A table of change in volume per atom and substitution energy for gallium-doped crystals

The values in the table below are the change in volume per atom and substitution energy of 12 gallium-doped crystals, calculated with PBEsol using the unnamed code.

```
crystal    crystal structure                      defect  change in volume (%)  substitution energy (eV)
In2O3                   R-3c  Ga-doped, cell of 30 atoms                -2.120                    -0.437
InBiO3                   R3c  Ga-doped, cell of 40 atoms                -1.766                    -0.485
FeCu2SnS4               Fmm2  Ga-doped, cell of 32 atoms                -1.578                    -0.821
Al3Cu                   C2/m  Ga-doped, cell of 36 atoms                 0.052                     0.040
AlPd                   P2_13  Ga-doped, cell of 32 atoms                 0.096                     0.472
CuSbS2                  Pnma  Ga-doped, cell of 32 atoms                 0.104                    -0.381
TiTaSi4                 F222  Ga-doped, cell of 36 atoms                 0.516                     0.421
MgZn5O6                 P3m1  Ga-doped, cell of 36 atoms                 0.687                    -0.236
TiSiO4                    C2  Ga-doped, cell of 36 atoms                 0.781                     5.664
Fe2Si                 I4/mmm  Ga-doped, cell of 27 atoms                 0.836                     1.038
Mg2SiO4                P-3m1  Ga-doped, cell of 42 atoms                 1.155                     5.643
ZnCdTeSe                  Cm  Ga-doped, cell of 24 atoms                 1.599                     0.820
```

Ga-doped ZnCdTeSe comes out with the largest change in volume per atom in the table (1.599 %), and Ga-doped In2O3 with the smallest change in volume per atom (-2.120 %). The change in volume per atom and the substitution energy broadly go together here, so that a larger change in volume per atom usually comes with a higher substitution energy. An example that does not follow the pattern is Ga-doped MgZn5O6, whose change in volume per atom of 0.687 % exceeds the 0.096 % of Ga-doped AlPd, while the substitution energy of Ga-doped MgZn5O6 (-0.236 eV) is lower than that of Ga-doped AlPd (0.472 eV). If you separate out the 4 crystals that contain silicon, their mean change in volume per atom is 0.822 %, against -0.366 % for the remaining ones.

The defects considered are neutral, and the energies are for exchanging atoms with the pure elements.